This table holds elastic constant C13, minimum direct gap, elastic constant C33 and elastic constant C11 for 6 crystals of two elements. The values come from PBEsol calculations in GPAW 26.7.0.

```
crystal  structure  C13 (GPa)  minimum direct gap (eV)  C33 (GPa)  C11 (GPa)
WN2       P6_3/mmc      221.9                    1.761     1020.9      612.8
GeO2      P4_2/mnm      174.7                    1.438      554.5      301.7
SiGe         I-4m2       53.9                    0.472      136.3      163.9
SiGe      P6_3/mmc       33.8                    0.623      177.3      163.8
MgTe3      P-42_1m       11.6                    0.591       26.4       68.7
Na3Sb     P6_3/mmc        4.6                    0.443       49.2       43.8
```

WN2 has the largest minimum direct gap in the table (1.761 eV), and Na3Sb has the smallest (0.443 eV). As a rule, a larger minimum direct gap goes with a higher elastic constant C13 in this table. One exception: SiGe (P6_3/mmc) has a larger minimum direct gap than SiGe (I-4m2) (0.623 eV against 0.472 eV), while its elastic constant C13 is lower (33.8 GPa against 53.9 GPa).